## Calculated band gaps for crystals of space group P31m

The table lists the band gaps of 14 crystals of space group P31m, calculated with HSE06@PBE in GPAW. Structures come from an earlier relaxation with PBEsol. Mean atomic masses come from the formulas, not from the calculations.

```json
[
  {"crystal": "Al5InN6", "mean atomic mass (u)": 28, "band gap (eV)": 4.345},
  {"crystal": "Al5InAs6", "mean atomic mass (u)": 58, "band gap (eV)": 2.216},
  {"crystal": "Al6Sb3AsP2", "mean atomic mass (u)": 55, "band gap (eV)": 0.925},
  {"crystal": "Al2Ga3InN6", "mean atomic mass (u)": 38, "band gap (eV)": 3.350},
  {"crystal": "Al5InSb6", "mean atomic mass (u)": 82, "band gap (eV)": 1.432},
  {"crystal": "Ga5BAs6", "mean atomic mass (u)": 67, "band gap (eV)": 1.078},
  {"crystal": "Si3Ge2PbC6", "mean atomic mass (u)": 42, "band gap (eV)": 2.644},
  {"crystal": "AlGa3In2As6", "mean atomic mass (u)": 76, "band gap (eV)": 0.761},
  {"crystal": "Mg5ZnO6", "mean atomic mass (u)": 24, "band gap (eV)": 4.683},
  {"crystal": "Al5InP6", "mean atomic mass (u)": 36, "band gap (eV)": 2.570},
  {"crystal": "MgZn2O3", "mean atomic mass (u)": 34, "band gap (eV)": 3.314},
  {"crystal": "MgCd5O6", "mean atomic mass (u)": 57, "band gap (eV)": 1.500},
  {"crystal": "Ga6AsN5", "mean atomic mass (u)": 47, "band gap (eV)": 2.049},
  {"crystal": "Na6S5O", "mean atomic mass (u)": 26, "band gap (eV)": 2.101}
]
```

The band gap ranges from 0.761 eV for AlGa3In2As6 to 4.683 eV for Mg5ZnO6. On the whole, the mean atomic mass is lower where the band gap is larger.

Not all crystals follow this. Al2Ga3InN6 has a larger band gap than Na6S5O (3.350 eV against 2.101 eV) but a higher mean atomic mass (38 u against 26 u). Of the crystals, 5 contain arsenic. Their mean band gap is 1.406 eV, against 2.882 eV for the others. With one element replaced by the next in its group, the band gap goes down each time: Al5InN6 4.345 eV, Al5InP6 2.570 eV, Al5InAs6 2.216 eV, Al5InSb6 1.432 eV.